Table of volume per atom and density for crystals of space group P4/mmm

The following table covers 11 crystals of space group P4/mmm and gives their volume per atom and density as calculated with PET-MAD-S 1.6+D3(BJ) in UPET 0.3.1. The mean atomic mass does not come from the calculations. It follows directly from the formula.

\begin{tabular}{lrrr}
\hline
crystal & mean atomic mass (u) & volume per atom (Å³) & density (g/cm³) \\
\hline
Mg2SO & 24 & 13.6 & 2.9 \\
Li2BrCl & 32 & 18.1 & 3.0 \\
SrCa2PN & 43 & 22.0 & 3.2 \\
Sr2HfTiO6 & 50 & 12.8 & 6.4 \\
SrCa2AsN & 51 & 22.6 & 3.8 \\
Ba3TiSn2O9 & 56 & 13.5 & 6.9 \\
Ba2SrSn3O9 & 57 & 13.7 & 7.0 \\
SrCa2SbN & 61 & 24.1 & 4.2 \\
Sr2SeS & 72 & 28.7 & 4.1 \\
Cs2AgBiCl6 & 80 & 31.4 & 4.2 \\
SrCaSbI & 94 & 35.1 & 4.4 \\
\hline
\end{tabular}

The volume per atom ranges from 12.8 Å³ for Sr2HfTiO6 up to 35.1 Å³ for SrCaSbI. In general, where the volume per atom is larger, the mean atomic mass is higher too. The trend fails for Li2BrCl against Ba3TiSn2O9: Li2BrCl leads in volume per atom (18.1 Å³ against 13.5 Å³), but its mean atomic mass is lower (32 u against 56 u).